Crystals of the NiAs type: lattice parameter a and density

Here we have 15 crystals of the NiAs type, and the table gives their lattice parameter a and density as we calculate them with PBEsol in GPAW 26.7.0. Unlike the other columns, the mean atomic mass follows from the formula rather than from the calculations.

```
crystal	mean atomic mass (u)	a (Å)	density (g/cm³)
BiSb	165	4.34	8.719
PtSe	137	3.92	12.420
ZnPt	130	3.73	13.141
MgPb	116	4.57	7.041
PdSb	114	4.08	9.420
HfSi	103	3.69	8.766
BaS	85	4.39	4.372
BaO	77	3.77	6.295
GaAs	72	3.71	6.324
VSe	65	3.66	6.439
ZrS	62	3.35	6.008
NbSi	60	3.01	6.386
SrO	52	3.53	5.166
GaN	42	2.98	7.094
MnSi	42	2.72	6.093
```

- The table shows a clear tendency. Crystals whose lattice parameter a is larger mostly have a mean atomic mass that is higher too.
- Not every pair follows it. BaS has a lattice parameter a of 4.39 Å and ZnPt one of 3.73 Å, but the mean atomic mass of BaS is 85 u, which is lower than the 130 u of ZnPt.
- Group the 3 crystals that contain silicon together, and their mean lattice parameter a comes to 3.14 Å. The rest come to 3.84 Å.